## Formation energy, volume per atom, density and band gap for a set of crystals of three elements

This table covers 11 crystals of three elements. The columns give formation energy, volume per atom, density and band gap, calculated with PBEsol using Quantum ESPRESSO.

| crystal | structure | formation energy (eV/atom) | volume per atom (Å³) | density (g/cm³) | band gap (eV) |
|---|---|---|---|---|---|
| MgPb2Se3 | P-3m1 | -0.7446 | 25.68 | 7.28 | 0.297 |
| Al2In3P5 | I-4m2 | -0.3416 | 23.23 | 3.95 | 1.199 |
| GaAlAs2 | I-42d | -0.3745 | 22.80 | 4.49 | 1.164 |
| NbPO5 | Pnma | -2.5799 | 14.68 | 3.29 | 2.378 |
| Zr2SN | R-3m | -1.7718 | 14.66 | 6.47 | 0.000 |
| CuAg2Rh | Cmmm | 0.2045 | 14.57 | 10.89 | 0.000 |
| Zr2SN2 | P6_3/mmc | -1.8732 | 14.21 | 5.67 | 0.537 |
| Zn2SnO4 | Cmmm | -1.5472 | 11.73 | 6.34 | 0.642 |
| AlFeCo2 | Cmmm | -0.3107 | 11.18 | 7.46 | 0.000 |
| Zr3Ti2N5 | I4/mmm | -1.9033 | 10.94 | 6.67 | 0.000 |
| VGeO4 | Cmmm | -2.0797 | 9.56 | 5.43 | 0.000 |

As a tendency, a larger band gap goes with a lower density. MgPb2Se3 and VGeO4 go against the tendency. The band gap is larger for MgPb2Se3, at 0.297 eV against 0.000 eV. Its density is still higher, at 7.28 g/cm³ against 5.43 g/cm³.